Listed here are 7 crystals of the Cu3Au type that contain iron together with their net spin moment per atom and Fermi velocity, each obtained from a PBE calculation in VASP.

| crystal | net moment per atom (μB) | mean Fermi velocity (×10⁵ m/s) |
|---|---|---|
| Fe3Sb | 1.88 | 3.21 |
| Fe3Sn | 1.74 | 2.98 |
| InFe3 | 1.76 | 2.95 |
| AlFe3 | 1.73 | 2.91 |
| GaFe3 | 1.75 | 2.80 |
| Li3Fe | 0.61 | 1.90 |
| FeCu3 | 0.65 | 1.67 |

The Fermi velocity ranges from 1.67 ×10⁵ m/s for FeCu3 to 3.21 ×10⁵ m/s for Fe3Sb. As a rule, though with exceptions, a crystal whose Fermi velocity is higher also has a larger net spin moment per atom. Among the crystals that break the pattern are Fe3Sn and InFe3, where a higher Fermi velocity for Fe3Sn (2.98 ×10⁵ m/s against 2.95 ×10⁵ m/s) goes with a smaller net spin moment per atom (1.74 μB against 1.76 μB).